Table of bulk modulus, density and lattice parameter a for crystals of space group P-3m1 that contain nitrogen

I calculated the bulk modulus, density and lattice parameter a of 6 crystals of space group P-3m1 that contain nitrogen with PW91, using SIESTA, and put the results in the table below.

| crystal | bulk modulus (GPa) | density (g/cm³) | a (Å) |
|---|---|---|---|
| Sc2AlN3 | 204.97 | 4.2 | 3.108 |
| Sc2InN3 | 183.63 | 5.7 | 3.257 |
| YSc2N3 | 180.15 | 4.9 | 3.290 |
| MgZn2N2 | 127.70 | 5.4 | 3.352 |
| Y2InN3 | 153.57 | 6.5 | 3.462 |
| MgHg2N2 | 102.06 | 10.4 | 3.463 |

I get the largest lattice parameter a for MgHg2N2, 3.463 Å, and the smallest lattice parameter a for Sc2AlN3, 3.108 Å. I see a tendency for a larger lattice parameter a to come with a lower bulk modulus, with a few entries that don't follow it. One case that doesn't fit is Y2InN3 compared with MgZn2N2. The lattice parameter a of Y2InN3 is 3.462 Å and that of MgZn2N2 is 3.352 Å, but the bulk modulus of Y2InN3 (153.57 GPa) is higher than the 127.70 GPa of MgZn2N2. Taking only the 3 crystals that contain scandium, the average lattice parameter a is 3.218 Å. The remaining crystals average 3.426 Å. The lattice parameter a of Y2InN3 (3.462 Å) is very close to that of MgHg2N2 (3.463 Å). Their bulk modulus is not: I get 153.57 GPa and 102.06 GPa.